Calculated Poisson's ratio and elastic constant C11 across crystals that contain arsenic

Here are 6 crystals that contain arsenic with their Poisson's ratio and elastic constant C11. None of these numbers were measured. They come from LDA calculations run in VASP. One column needs no calculation. The mean atomic mass comes straight from the formula.

```
crystal            Poisson's ratio  mean atomic mass (u)  C11 (GPa)
In2AsP (P3m1)                0.298                    84        109
In3AsP2 (I-4m2)              0.295                    80        117
Al2SbAs (P-4m2)              0.273                    63        117
Al2GaSbAs2 (P3m1)            0.271                    66        117
CaBe2As2 (P-3m1)             0.235                    42        173
AlBAs2 (R3m)                 0.232                    47        173
```

In2AsP has the highest Poisson's ratio in the table, at 0.298. AlBAs2 has the lowest, at 0.232. There is a clear trend. A higher Poisson's ratio tends to come with a lower elastic constant C11. A few crystals may break it.